This table covers 12 crystals of the Cu3Au type. Its columns give the density of states near the Fermi level, density and mean nearest-neighbour distance. The numbers come from HSE06 calculations run in the unnamed code. The mean atomic mass is not a calculated result. It follows directly from the chemical formula.

```
crystal  DOS within 0.2 eV of the Fermi level (states/eV per atom)  density (g/cm³)  mean atomic mass (u)  mean nearest-neighbour distance (Å)
AgPt3                                                        0.666            18.54                   173                               2.7996
CoAu3                                                        0.228            16.33                   162                               2.8588
CoPt3                                                        0.574            18.29                   161                               2.7449
PtRu3                                                        0.741            15.16                   125                               2.6822
CoAg3                                                        0.237             9.54                    96                               2.8665
Co3Pt                                                        0.332            12.13                    93                               2.6206
VRh3                                                         0.384            11.31                    90                               2.6531
Ti3In                                                        0.717             6.01                    65                               2.9339
Ti3Ga                                                        0.644             5.49                    53                               2.8353
Ni3Si                                                        0.329             8.18                    51                               2.4474
Ti3Al                                                        0.635             4.31                    43                               2.8544
TiAl3                                                        0.492             3.45                    32                               2.7978
```

Does the mean nearest-neighbour distance depend on the density here? The table gives no clear sign of it. Which crystal has the largest mean nearest-neighbour distance? The answer is Ti3In, with 2.9339 Å. The smallest mean nearest-neighbour distance is found for Ni3Si, with 2.4474 Å.